I calculated mean nearest-neighbour distance, longitudinal speed of sound, transverse speed of sound and elastic constant C44 for 13 crystals that contain antimony with SevenNet-0, using SevenNet 0.13.0. The results are collected in the table below.

| crystal | mean nearest-neighbour distance (Å) | longitudinal speed of sound (km/s) | transverse speed of sound (km/s) | C44 (GPa) |
|---|---|---|---|---|
| CaSb2O6 (Fm-3m) | 2.06 | 7.610 | 4.44 | 78 |
| Si2Sb2O7 (Fd-3m) | 1.93 | 7.577 | 3.57 | 70 |
| VSbO4 (I-4m2) | 2.01 | 6.301 | 3.06 | 33 |
| Al7Sb2P5 (R3m) | 2.40 | 5.974 | 3.02 | 23 |
| B2SbAs (P-4m2) | 2.15 | 5.814 | 3.01 | 65 |
| Al3SbAs2 (I-4m2) | 2.52 | 4.935 | 2.55 | 31 |
| Al3SbAs2 (P3m1) | 2.50 | 4.877 | 2.52 | 22 |
| Ga3SbP2 (P3m1) | 2.41 | 4.340 | 2.18 | 19 |
| Ga3InSb2P2 (R3m) | 2.50 | 3.835 | 1.97 | 16 |
| Ga4Sb3P (P-43m) | 2.53 | 3.604 | 1.77 | 19 |
| In5Sb2P3 (I-4m2) | 2.66 | 3.523 | 1.70 | 15 |
| RhSb3 (Im-3) | 2.65 | 3.912 | 1.66 | 16 |
| ScSb (rock salt) | 2.96 | 3.631 | 1.56 | 6 |

The transverse speed of sound and the mean nearest-neighbour distance tend to move in opposite directions: a higher transverse speed of sound usually comes with a smaller mean nearest-neighbour distance. Al3SbAs2 (I-4m2) and Ga3SbP2 are an exception. Al3SbAs2 (I-4m2) has the higher transverse speed of sound (2.55 km/s against 2.18 km/s). Yet its mean nearest-neighbour distance is larger, at 2.52 Å against 2.41 Å. I find the largest mean nearest-neighbour distance for ScSb (2.96 Å) and the smallest for Si2Sb2O7 (1.93 Å).